Bulk modulus and maximum zone-centre phonon frequency without LO shift in crystals that contain nitrogen

This table gives calculated values of the bulk modulus and maximum zone-centre phonon frequency without LO shift for 13 crystals that contain nitrogen. The calculations were carried out with PBE+D3 in CP2K.

```
crystal,bulk modulus (GPa),"max. phonon at Γ, no LO shift (cm⁻¹)"
GaN (zinc blende),176.59,530
CdSnN2 (P-4m2),111.28,544
Al2Ga3Sb3N2 (Imm2),71.59,681
GaInAsN (P3m1),83.84,536
InBPN (P3m1),130.51,918
AlBSbN (P-6m2),63.53,914
AlBAsN (P-6m2),71.10,954
InN (wurtzite),125.40,552
Al2PN (R3m),111.94,639
InBPN (P-6m2),64.09,733
ZnSiN2 (R3m),168.62,1000
ZnGeN2 (R3m),144.84,732
Sn3N4 (P6_3/m),102.97,729
```

In this set, ZnSiN2 stands at the top in maximum zone-centre phonon frequency without LO shift, with 1000 cm⁻¹, and GaN at the bottom, with 530 cm⁻¹. For the crystals listed, the maximum zone-centre phonon frequency without LO shift and the bulk modulus appear to vary independently of each other. The mean maximum zone-centre phonon frequency without LO shift is 880 cm⁻¹ among the 4 crystals that contain boron and 660 cm⁻¹ among those that do not.